# Calculated band gaps for crystals of two elements

For 12 crystals of two elements, we calculated the band gaps with r2SCAN+D4, using the unnamed code. The results are given below. The mean atomic mass follows from the formula alone and does not depend on the calculations.

```
crystal    structure  mean atomic mass (u)  band gap (eV)
SiF4           I-43m                  20.8            8.9
ScCl3            R-3                  37.8            4.2
TaF5            C2/m                  46.0            6.3
TeO2            Pbca                  53.2            2.6
BeBr2           Ibam                  56.3            6.0
WCl4            C2/m                  65.1            0.4
TiBr3            P-1                  71.9            0.5
RbBr     zinc blende                  82.7            4.7
InSe           P-6m2                  96.9            0.8
SnSe           Fm-3m                  98.8            0.4
TlF             Pbcm                 111.7            3.5
Hf3Si2        P4/mbm                 118.3            0.0
```

The largest band gap in the set belongs to SiF4, at 8.9 eV, while Hf3Si2 has the smallest band gap, at 0.0 eV. Where the band gap is larger, the mean atomic mass is usually lower.

TlF departs from this trend. Its band gap is larger than that of WCl4 (3.5 eV against 0.4 eV), yet its mean atomic mass is higher (111.7 u against 65.1 u). The comparison of RbBr with TeO2 gives another counterexample. Of the two, RbBr has the larger band gap, 4.7 eV against 2.6 eV. Its mean atomic mass, however, is higher than that of TeO2, 82.7 u against 53.2 u. Crystals that contain fluorine, 3 in number, have a mean band gap of 6.2 eV, whereas the others have one of 2.2 eV.